**Calculated formation energy and density for crystals that contain scandium**

Below are the calculated formation energy and density of 14 crystals that contain scandium. The calculations used MACE-MPA-0 as implemented in MACE.

| crystal | structure | formation energy (eV/atom) | density (g/cm³) |
|---|---|---|---|
| YSc3O6 | R3 | -3.6609 | 4.2 |
| ScTaO4 | P2/c | -3.3691 | 6.7 |
| Sr2ScTaO6 | C2/c | -3.3653 | 6.1 |
| LuScAl2O6 | Fm-3m | -3.1546 | 6.3 |
| SrSc2HfO6 | P4/mmm | -2.9947 | 5.8 |
| ScAl2GaO6 | P2_1/c | -2.8200 | 4.4 |
| Ba2ScRuO6 | Fm-3m | -2.5943 | 6.2 |
| ScBiO3 | R3c | -2.5289 | 7.0 |
| Sc2ZnGeO6 | I4/m | -2.3638 | 5.0 |
| YSc3Al2N6 | C2/m | -1.5199 | 4.5 |
| YScAlN3 | Imm2 | -1.4423 | 4.8 |
| LaScB6C6 | R3m | -0.1025 | 4.0 |
| ScVNi3N5 | Amm2 | 0.0040 | 4.1 |
| ScZrTaV | Pmm2 | 0.2784 | 8.1 |

In density, the table spans from LaScB6C6, at 4.0 g/cm³, up to ScZrTaV, at 8.1 g/cm³. Within this set, there is no evident tendency linking density with formation energy. Separating the table into crystals that contain tantalum and those that do not gives mean densities of 7.0 g/cm³ for the 3 in the first group and 5.1 g/cm³ for the rest.